**Calculated density and volume per atom of crystals that contain tantalum**

For 9 crystals that contain tantalum, the density and volume per atom were calculated with PBE, using VASP 6.6.1, and are given below. The mean atomic mass in the table was not a result of the calculations but followed from the formula.

\begin{tabular}{lrrr}
\hline
crystal & density (g/cm³) & volume per atom (Å³) & mean atomic mass (u) \\
\hline
TiTa7 (Fm-3m) & 14.7 & 18.59 & 164.3 \\
Ta4Mo (P4/mmm) & 8.8 & 31.11 & 163.9 \\
Ta5F2 (P4/mmm) & 14.4 & 15.48 & 134.7 \\
TaGa2 (F-43m) & 9.4 & 18.85 & 106.8 \\
KTaSe3 (P2\_1) & 5.7 & 26.64 & 91.4 \\
Ta2NbO3 (R-3m) & 9.4 & 14.87 & 83.8 \\
TiTaAlWC4 (Ima2) & 9.8 & 10.38 & 61.0 \\
TaO5 (P-62m) & 5.7 & 12.75 & 43.5 \\
TaH5 (P6/mmm) & 10.1 & 5.08 & 31.0 \\
\hline
\end{tabular}

Crystals with a higher mean atomic mass mostly had a larger volume per atom as well. The tendency did not hold for TiTa7 and KTaSe3. TiTa7 had a mean atomic mass of 164.3 u and a volume per atom of 18.59 Å³, while KTaSe3 had 91.4 u and 26.64 Å³, so the higher mean atomic mass came with the smaller volume per atom.